### The degrees of spin polarisation near the Fermi level of crystals of space group P-6m2

I ran r2SCAN calculations in VASP for 13 crystals of space group P-6m2, and the table gives the degrees of spin polarisation near the Fermi level that came out of them. The mean atomic mass is not a result of the calculations. It follows from the formula.

```
crystal     degree of spin polarisation (%)  mean atomic mass (u)
ZrTiN2                                28.57                  41.8
NbCrN2                                82.88                  43.2
BaSrCo2O6                             99.97                  43.9
Mn4AsC2Cl                             14.88                  44.3
Fe4AsC2Cl                             38.80                  44.7
In2CuGeO6                             48.27                  46.2
NiCu9                                 11.12                  63.1
HfCrN2                                43.28                  64.6
Co6NiAg                               55.06                  65.0
Ta2Nb2CrN5                            68.31                  67.0
TaAlCo6                               69.75                  70.2
TiTa2CN2                               4.21                  75.0
CoRu3                                 18.46                  90.5
```

I find the highest degree of spin polarisation near the Fermi level for BaSrCo2O6, 99.97 %, and the lowest for TiTa2CN2, 4.21 %. Knowing the degree of spin polarisation near the Fermi level of a crystal in this table tells me little about its mean atomic mass. The 3 crystals that contain carbon have a mean degree of spin polarisation near the Fermi level of 19.30 %, the others one of 52.57 %.